Table: density of states near the Fermi level, mean nearest-neighbour distance and density for crystals that contain molybdenum

For this entry we calculated the density of states near the Fermi level, mean nearest-neighbour distance and density of 9 crystals that contain molybdenum, using PBEsol as implemented in GPAW 26.7.0. The mean atomic mass is not a calculated result. It follows directly from the formula.

| crystal | structure | mean atomic mass (u) | DOS within 0.2 eV of the Fermi level (states/eV per atom) | mean nearest-neighbour distance (Å) | density (g/cm³) |
|---|---|---|---|---|---|
| TaW2Mo | P4/mmm | 161 | 0.4 | 2.7499 | 16.7 |
| HfMoN2 | P4/mmm | 76 | 0.6 | 2.1978 | 11.8 |
| TaWMoP3 | Amm2 | 92 | 0.4 | 2.4617 | 10.5 |
| Mo3Sn | P6_3/mmc | 102 | 0.7 | 2.7230 | 10.3 |
| NbMoN2 | P-6m2 | 54 | 0.4 | 2.1625 | 8.9 |
| Mo3C2 | P6_3/mmc | 62 | 0.6 | 2.0891 | 8.7 |
| La2VMoN4 | P-6m2 | 60 | 0.4 | 2.2135 | 8.2 |
| Co2MoB4 | Immm | 37 | 0.3 | 1.9258 | 7.6 |
| MoSiC | I4mm | 45 | 0.4 | 2.2705 | 6.6 |

No crystal in the table has a mean nearest-neighbour distance above that of TaW2Mo (2.7499 Å) or below that of Co2MoB4 (1.9258 Å). Crystals with a higher mean atomic mass tend to have a larger mean nearest-neighbour distance as well, though this is a tendency and not a strict rule. For Mo3C2 and MoSiC the rule breaks down. The mean atomic mass is 62 u for Mo3C2 and 45 u for MoSiC, while the mean nearest-neighbour distance is 2.0891 Å for Mo3C2 and 2.2705 Å for MoSiC, so the mean nearest-neighbour distance of Mo3C2 is smaller.